# Table of point defects in crystals that contain sulfur with maximum gap near the Fermi level and distance to the site's neighbours

The following table holds maximum gap near the Fermi level and distance to the site's neighbours of 8 point defects in crystals that contain sulfur, as computed with PBEsol in GPAW.

```
crystal,crystal structure,defect,max. gap near the Fermi level (eV),mean distance to neighbours (Å)
AlS,–,"Sn-doped, sheet, cell of 36 atoms",1.88,2.550
BaAg2S2,P-3m1,16.7% K,0.78,3.127
Bi2S3,–,"16.7% P, sheet",0.73,2.696
Hf3Se2S4,–,"12.5% Br, sheet",0.66,2.789
Cs2S3,Cmc2_1,5.56% As,0.57,2.187
AgGaS2,I-42d,25% Cd,0.55,2.544
Zn6SeS5,P3m1,20% As,0.27,2.448
Ge4Se3S,–,"I-doped, sheet, cell of 32 atoms",0.25,3.021
```

The distance to the site's neighbours and the maximum gap near the Fermi level vary here without any clear connection.